**Surface energy, density of states near the Fermi level and work function of films with (110) faces**

The 19 films with (110) faces in the table are listed with their surface energy, density of states near the Fermi level and work function. These were obtained from calculations with PBEsol in Quantum ESPRESSO 7.5.

| crystal | crystal structure | film | surface energy (J/m²) | DOS within 0.2 eV of the Fermi level (states/eV per atom) | work function (eV) |
|---|---|---|---|---|---|
| HfTiNbC3(110) | I4mm | 8.9 Å | 1.71 | 0.23 | 3.948 |
| Cu(110) | fcc | 18.9 Å | 1.94 | 0.30 | 4.456 |
| Si(110) | I4_1/amd | 16.9 Å | 1.36 | 0.44 | 4.783 |
| TiN(110) | rock salt | 10.4 Å | 3.01 | 0.45 | 3.217 |
| ZrN(110) | rock salt | 8.0 Å | 2.95 | 0.53 | 2.966 |
| MnAl2Cu(110) | P4/mmm | 7.9 Å | 1.73 | 0.59 | 4.682 |
| MnNi(110) | CsCl type | 12.2 Å | 2.03 | 0.62 | 4.713 |
| IrO2(110) | rutile | 6.3 Å | 1.66 | 0.64 | 5.984 |
| NiGe(110) | Pnma | 4.3 Å | 1.57 | 0.73 | 4.845 |
| FeB(110) | I4_1/amd | 4.1 Å | 2.56 | 0.76 | 5.281 |
| V2ZnAl(110) | P4/mmm | 9.1 Å | 2.08 | 0.80 | 4.198 |
| Ta2N(110) | I4_1/amd | 4.6 Å | 3.23 | 0.82 | 3.886 |
| ZrSi(110) | Cmcm | 7.0 Å | 2.65 | 0.85 | 2.873 |
| YVRu2(110) | P4/mmm | 8.7 Å | 1.78 | 0.93 | 3.704 |
| Fe3Pd(110) | Fm-3m | 4.1 Å | 2.10 | 0.99 | 4.748 |
| FeW3(110) | Fm-3m | 8.7 Å | 3.24 | 1.02 | 4.905 |
| CoAg2Sn(110) | F-43m | 9.0 Å | 0.98 | 1.07 | 4.569 |
| Cs2WCl6(110) | Fm-3m | 14.3 Å | 0.11 | 1.42 | 4.224 |
| VRuSi(110) | half-Heusler | 4.0 Å | 2.16 | 1.44 | 4.375 |

For these crystals, the density of states near the Fermi level gives no clear indication of the surface energy. In the table, VRuSi(110) has the highest density of states near the Fermi level, at 1.44 states/eV per atom, and HfTiNbC3(110) has the lowest density of states near the Fermi level, at 0.23 states/eV per atom. Compare Cs2WCl6(110) and VRuSi(110): density of states near the Fermi level 1.42 states/eV per atom and 1.44 states/eV per atom, surface energy 0.11 J/m² and 2.16 J/m². The first pair is close, the second is not. Mean density of states near the Fermi level: 1.06 states/eV per atom for the 3 crystals that contain vanadium, 0.72 states/eV per atom for the rest.